Calculated band gaps of crystals that contain tin

Calculations with VASP at the G0W0@PBE level furnish the band gaps of the 11 crystals that contain tin collected in the following table. The geometries used here are those obtained from an earlier relaxation with PBEsol. Unlike the other columns, the mean atomic mass is fixed by the formula alone and was not calculated.

```json
[
  {"crystal": "SnSiO4 (I-4m2)", "band gap (eV)": 4.06, "mean atomic mass (u)": 35.1},
  {"crystal": "BaTi2SnO6 (Imm2)", "band gap (eV)": 3.06, "mean atomic mass (u)": 44.8},
  {"crystal": "SiSn (P-6m2)", "band gap (eV)": 0.66, "mean atomic mass (u)": 73.4},
  {"crystal": "Si2GeSnO8 (Cmm2)", "band gap (eV)": 4.70, "mean atomic mass (u)": 31.3},
  {"crystal": "Cs2BaSnI6 (P4/m)", "band gap (eV)": 2.67, "mean atomic mass (u)": 128.3},
  {"crystal": "Hf2NiPtSn2 (R3m)", "band gap (eV)": 0.95, "mean atomic mass (u)": 141.4},
  {"crystal": "HfSnO4 (I4_1/a)", "band gap (eV)": 4.60, "mean atomic mass (u)": 60.2},
  {"crystal": "MgZnGeSnO6 (R3)", "band gap (eV)": 4.24, "mean atomic mass (u)": 37.7},
  {"crystal": "Li2SnF6 (P-31m)", "band gap (eV)": 9.18, "mean atomic mass (u)": 27.4},
  {"crystal": "SnPbO3 (Amm2)", "band gap (eV)": 2.54, "mean atomic mass (u)": 74.8},
  {"crystal": "GeSnO4 (I4_1/a)", "band gap (eV)": 2.41, "mean atomic mass (u)": 42.6}
]
```

A higher mean atomic mass tends to go with a smaller band gap in this table. Compare Cs2BaSnI6 with SiSn. With 128.3 u against 73.4 u, Cs2BaSnI6 has a higher mean atomic mass, yet its band gap of 2.67 eV is larger than the 0.66 eV of SiSn. No crystal in the table exceeds Li2SnF6 in band gap (9.18 eV), and none falls below SiSn (0.66 eV).